## Mean nearest-neighbour distance and maximum zone-centre phonon frequency without LO shift for a set of crystals of space group I-4m2

We calculated the mean nearest-neighbour distance and maximum zone-centre phonon frequency without LO shift for 13 crystals of space group I-4m2 and collected the results in the table below. The method was LDA, and the program was CP2K. We did not calculate the mean atomic mass. It came straight from the formula of each crystal.

```
crystal	mean nearest-neighbour distance (Å)	mean atomic mass (u)	max. phonon at Γ, no LO shift (cm⁻¹)
Si2Ge	2.35	43	488
AlSb2P3	2.49	61	433
Zn5TeSe2S2	2.39	68	313
Sc2TeSe2	2.61	75	302
GeBiSbS4	2.68	76	231
In3As2P	2.58	88	307
GeSb2Se4	2.77	90	141
Sc2GeTe4	2.86	96	223
GeBiSbSe4	2.79	103	136
SnBiSbSe4	2.86	109	138
GeBiSbTe4	2.98	131	111
Hg5TeSe4	2.66	145	174
GaIn2Bi3	2.80	154	180
```

Next we compared the maximum zone-centre phonon frequency without LO shift with the mean nearest-neighbour distance. Crystals with a higher maximum zone-centre phonon frequency without LO shift mostly had a smaller mean nearest-neighbour distance, though not in every case. The trend did not hold for every pair. Sc2GeTe4 had the higher maximum zone-centre phonon frequency without LO shift (223 cm⁻¹ against 141 cm⁻¹), yet its mean nearest-neighbour distance (2.86 Å) was larger than that of GeSb2Se4 (2.77 Å).